Crystals of space group P3m1, calculated elastic constant C13, transverse speed of sound and volume per atom

Calculations with PET-OMAD-S in UPET gave elastic constant C13, transverse speed of sound and volume per atom for 14 crystals of space group P3m1, as tabulated below.

```
crystal      C13 (GPa)  transverse speed of sound (km/s)  volume per atom (Å³)
Cd2TeS           34.66                              1.48                 29.26
Cd4Hg2Se5S       38.23                              1.48                 27.78
Cd8TeSe3S4       38.59                              1.68                 27.09
In2BSb2P         41.52                              2.12                 25.49
Mg2HgS3          40.94                              1.98                 23.43
Mg2Zn3Hg3S8      45.88                              1.93                 22.25
InB2SbP2         53.96                              3.12                 17.83
Al2B6AsP7        81.43                              4.85                 13.54
AlB3P4           61.14                              5.47                 13.39
TaWC            195.44                              2.73                 12.92
Zr2HfC2N        138.41                              4.20                 12.27
AlWCN           144.85                              2.48                 11.72
Zr2HfTaN4       149.39                              3.64                 11.27
TaNb5CN5        233.06                              3.74                 10.64
```

- In most pairs of crystals, the one with the higher transverse speed of sound has the smaller volume per atom.
- The tendency does not hold for Al2B6AsP7 and AlWCN. With transverse speed of sound values of 4.85 km/s and 2.48 km/s, the volume per atom of Al2B6AsP7 is larger: 13.54 Å³ against 11.72 Å³.
- AlB3P4 and Zr2HfTaN4 also break the tendency. AlB3P4 has the higher transverse speed of sound of the two, 5.47 km/s against 3.64 km/s, but its volume per atom of 13.39 Å³ is larger than the 11.27 Å³ of Zr2HfTaN4.
- The 5 crystals that contain sulfur have a mean transverse speed of sound of 1.71 km/s. The others average 3.59 km/s.